# The mean nearest-neighbour distance and Debye temperature of crystals that contain indium

The table below holds the mean nearest-neighbour distance and Debye temperature of 8 crystals that contain indium. All values were calculated with MACE-MPA-0 in MACE 0.3.16.

```
crystal    structure  mean nearest-neighbour distance (Å)  elastic Debye temperature (K)
Ga2In3N5        R-3m                                2.250                         490.49
Li2ScInS4     P222_1                                2.470                         274.73
In3Te4         Fd-3m                                2.925                         131.08
InBAsN           R3m                                1.861                         273.94
InB3P4         P-4m2                                2.057                         447.16
Ga3In5Au4      P-43m                                2.810                         144.48
AlInS3          R-3c                                2.434                         304.29
GaIn3Sb4       P-43m                                2.764                         191.65
```

- Where the Debye temperature is higher, the mean nearest-neighbour distance is mostly smaller.
- A counterexample is Ga2In3N5, whose Debye temperature of 490.49 K is higher than the 273.94 K of InBAsN, while its mean nearest-neighbour distance, 2.250 Å, is larger than the 1.861 Å found for InBAsN.
- The Debye temperature ranges from 131.08 K for In3Te4 to 490.49 K for Ga2In3N5.
- Although the Debye temperature of Li2ScInS4 (274.73 K) is close to that of InBAsN (273.94 K), their mean nearest-neighbour distance differs clearly: 2.470 Å against 1.861 Å.